Here we compare 17 crystals that contain oxygen by their birefringence and effective electron mass. The values are not measured but calculated, with LDA in VASP 6.6.1. The crystal structures had been relaxed beforehand with another method, r2SCAN.

| crystal | structure | birefringence, extraordinary less ordinary index | electron mass (mₑ) |
|---|---|---|---|
| MgHfO3 | R-3 | −0.151 | 1.97 |
| ScInW2O8 | P-3m1 | −0.082 | 1.16 |
| LaCuO2 | P6_3/mmc | −0.085 | 0.92 |
| Ba2TaAlO6 | Fm-3m | 0.000 | 0.85 |
| ZnCO3 | R-3c | −0.248 | 0.68 |
| Th2SiGeO8 | I-4m2 | 0.068 | 0.68 |
| Sr2HfSiO6 | Fm-3m | 0.000 | 0.68 |
| HfGeO4 | I4_1/amd | 0.110 | 0.45 |
| Sr2HfGeO6 | Fm-3m | 0.000 | 0.37 |
| K2TaNbO6 | Fm-3m | 0.000 | 0.37 |
| HfZn2SiO6 | R3 | −0.033 | 0.37 |
| Ca2SiGeO6 | Fm-3m | 0.000 | 0.31 |
| CaAlAsO | P6_3mc | −0.479 | 0.31 |
| Mg2TaAlO6 | Fm-3m | 0.000 | 0.31 |
| ScIn3O6 | R3 | −0.067 | 0.27 |
| Zn2SiSnO6 | R3 | −0.029 | 0.26 |
| AlIn3O6 | R3 | −0.056 | 0.21 |

- Knowing the effective electron mass of a crystal in this table tells us little about its birefringence.
- The mean birefringence is 0.044 for the 4 crystals that contain germanium and -0.095 for the rest of the table.
- Looking down the column for birefringence, we find the highest value for HfGeO4 (0.110) and the lowest for CaAlAsO (-0.479).

The calculations leave open whether each of these crystals can be made, and some of them have so far existed only on paper.